## Mean nearest-neighbour distance, formation energy and density of states near the Fermi level across a set of crystals of space group C2/m

What follows is a table of 8 crystals of space group C2/m together with their mean nearest-neighbour distance, formation energy and density of states near the Fermi level. The values are not measured but calculated, using PBE as implemented in VASP 6.6.1.

```
crystal   mean nearest-neighbour distance (Å)  formation energy (eV/atom)  DOS within 0.2 eV of the Fermi level (states/eV per atom)
CoCu2Ag                                  2.58                        0.25                                                       0.86
Fe7Co                                    2.45                       −0.01                                                       0.79
CuAu4                                    2.73                       −0.02                                                       0.28
AgAu3Pd4                                 2.85                       −0.07                                                       0.61
WN                                       2.07                       −0.11                                                       0.17
FeMoB8                                   1.81                       −0.14                                                       0.10
Cr3Se4                                   2.55                       −0.49                                                       0.33
Zr2Hf3C5                                 2.33                       −0.98                                                       0.14
```

The density of states near the Fermi level broadly follows the mean nearest-neighbour distance, so that crystals whose mean nearest-neighbour distance is larger tend to have a density of states near the Fermi level that is higher too. The tendency does not hold everywhere. Compared with Fe7Co, CuAu4 has the larger mean nearest-neighbour distance (2.73 Å against 2.45 Å) but a density of states near the Fermi level that is lower, 0.28 states/eV per atom against 0.79 states/eV per atom. With respect to mean nearest-neighbour distance, CoCu2Ag and Cr3Se4 are almost alike, at 2.58 Å and 2.55 Å, yet the density of states near the Fermi level is 0.86 states/eV per atom for the one and 0.33 states/eV per atom for the other.